Using PET-MAD-S 1.6 in UPET, the density, mean nearest-neighbour distance and isotopically pure lattice thermal conductivity at 300 K were calculated for 14 crystals of space group P-3m1, and the results are tabulated below. Mean atomic masses are taken from the formulae, not from the calculations.

| crystal | mean atomic mass (u) | density (g/cm³) | mean nearest-neighbour distance (Å) | lattice thermal conductivity at 300 K, single isotopes (W/(m K)) |
|---|---|---|---|---|
| Al2GaN3 | 28 | 5.33 | 2.037 | 16.1 |
| Li2HfN2 | 44 | 7.42 | 2.097 | 13.3 |
| AlGa2N3 | 35 | 6.43 | 2.067 | 11.6 |
| SrMg2N2 | 33 | 3.78 | 2.280 | 10.2 |
| SrZn2P2 | 56 | 4.54 | 2.575 | 9.6 |
| Ba3ZrSn2O9 | 59 | 6.82 | 2.242 | 8.5 |
| MgZn2O3 | 34 | 5.86 | 2.116 | 8.4 |
| Ba3HfSn2O9 | 65 | 7.55 | 2.240 | 8.3 |
| La2SeO2 | 78 | 6.26 | 2.553 | 8.3 |
| Ba3TiSn2O9 | 56 | 6.82 | 2.189 | 7.1 |
| MgCd2O3 | 50 | 6.98 | 2.246 | 6.3 |
| SrMg2Sb2 | 76 | 4.16 | 2.977 | 6.3 |
| BaCd2As2 | 102 | 6.14 | 2.865 | 3.1 |
| CaCd2As2 | 83 | 5.69 | 2.775 | 2.4 |

Where the isotopically pure lattice thermal conductivity at 300 K is higher, the mean atomic mass is mostly lower. Ba3ZrSn2O9 and MgCd2O3 run against this: Ba3ZrSn2O9 has the higher isotopically pure lattice thermal conductivity at 300 K (8.5 W/(m K) against 6.3 W/(m K)), yet its mean atomic mass is higher, 59 u against 50 u. Li2HfN2 relative to SrMg2N2 is a further case. Its isotopically pure lattice thermal conductivity at 300 K is higher (13.3 W/(m K) and 10.2 W/(m K) respectively), whereas its mean atomic mass is higher (44 u and 33 u respectively). Compare MgZn2O3 and Ba3HfSn2O9: close in isotopically pure lattice thermal conductivity at 300 K (8.4 W/(m K), 8.3 W/(m K)), they are well apart in mean atomic mass (34 u, 65 u). Down one group of the periodic table, the isotopically pure lattice thermal conductivity at 300 K follows no single direction: Ba3TiSn2O9 7.1 W/(m K), Ba3ZrSn2O9 8.5 W/(m K), Ba3HfSn2O9 8.3 W/(m K). The isotopically pure lattice thermal conductivity at 300 K of Al2GaN3 is the highest in the table, at 16.1 W/(m K), and that of CaCd2As2 the lowest, at 2.4 W/(m K).